**Crystals of space group I-4m2: formation energy and volume per atom**

This table collects calculated formation energy and volume per atom for 10 crystals of space group I-4m2, obtained with PET-MAD-S 1.6 in UPET.

| crystal | formation energy (eV/atom) | volume per atom (Å³) |
|---|---|---|
| ZnCd4Se5 | -0.78 | 27.529 |
| CsNaPdI2Br4 | -1.08 | 34.512 |
| W2Ge3C5 | 0.52 | 12.334 |
| TiSi4C5 | -0.28 | 10.880 |
| GaInGeS4 | -0.45 | 20.166 |
| YInMoSiS8 | -0.84 | 24.351 |
| YInMoGeS8 | -0.75 | 24.599 |
| NaTlTe2 | -0.39 | 31.903 |
| GaSi | 0.35 | 16.754 |
| Zn4CdSe5 | -0.84 | 23.857 |

Among these crystals, the formation energy is highest for W2Ge3C5 (0.52 eV/atom) and lowest for CsNaPdI2Br4 (-1.08 eV/atom). The formation energy and the volume per atom tend to move in opposite directions: a higher formation energy usually goes with a smaller volume per atom. NaTlTe2 goes against this tendency: its formation energy is higher than that of Zn4CdSe5 (-0.39 eV/atom against -0.84 eV/atom), yet its volume per atom is larger (31.903 Å³ against 23.857 Å³).